Results for crystals of space group P3m1: effective electron mass and volume per atom

The following table lists 20 crystals of space group P3m1 together with their effective electron mass and volume per atom, values that were obtained from r2SCAN calculations carried out in the unnamed plane-wave code.

```
crystal      electron mass (mₑ)  volume per atom (Å³)
YAl3In2N6                 0.509                 10.75
GaInBN3                   0.182                 10.91
AlGa2N3                   0.240                 11.05
YGaBN3                    0.239                 11.61
YGa2In3N6                 0.266                 11.89
TiCdN2                    0.299                 12.09
Al3GaIn2N6                0.204                 12.22
GaB2P3                    0.332                 14.34
AgGaS2                    0.331                 18.88
Al2GaP3                   0.341                 20.46
Si7Ge5                    0.268                 21.16
Al3AsP2                   0.324                 21.30
Al5InP6                   0.403                 21.36
Zn2CdHgS4                 0.144                 22.52
Zn3Cd3Se2S4               0.154                 23.50
Ti2SiPbO8                 0.798                 24.17
TiSiSn2O8                 0.772                 24.22
Mg2ZnCdSe4                0.160                 26.04
Zn3CdTe3Se                0.126                 28.67
Cd6TeSe5                  0.092                 29.88
```

- For the crystals considered here, knowing the effective electron mass says little about the volume per atom, as no consistent relation between them can be seen.
- A close match in effective electron mass does not guarantee a similar volume per atom: YGa2In3N6 and Si7Ge5, with 0.266 mₑ and 0.268 mₑ, have a volume per atom of 11.89 Å³ and 21.16 Å³ respectively.
- Within this set, Ti2SiPbO8 has the largest effective electron mass, at 0.798 mₑ, whereas Cd6TeSe5 has the smallest effective electron mass, at 0.092 mₑ.